Each of the 14 crystals of space group Fm-3m in the table was calculated with PET-OMat-S in UPET, and the columns give the resulting Poisson's ratio, shear modulus and bulk modulus.

```
crystal    Poisson's ratio  shear modulus (GPa)  bulk modulus (GPa)
Na3In               0.3484                 4.47               13.27
Rb2SiF6             0.3179                 7.53               18.17
Li3Hg               0.3551                 7.99               24.90
Au7W                0.4452                17.19              151.21
Ba2FeTeO6           0.3635                33.27              110.79
AlCu3               0.3620                40.28              132.48
Ta8Si7C             0.3660                49.11              166.87
SrCaRu2O6           0.3416                54.62              154.24
Fe3Ge               0.3161                68.17              162.60
LiPt7               0.3488                69.93              207.99
MnFePt6             0.3339                76.26              204.19
Ti2SnPbO6           0.2823                86.02              168.86
KBaTa2O6            0.2640               102.26              182.56
CrW3                0.3017               123.84              271.01
```

The highest bulk modulus in the table belongs to CrW3 (271.01 GPa), the lowest to Na3In (13.27 GPa). In this table, shear modulus and bulk modulus tend to rise together. Against this tendency, Ti2SnPbO6 combines a higher shear modulus than LiPt7 (86.02 GPa against 69.93 GPa) with a bulk modulus that is lower (168.86 GPa against 207.99 GPa).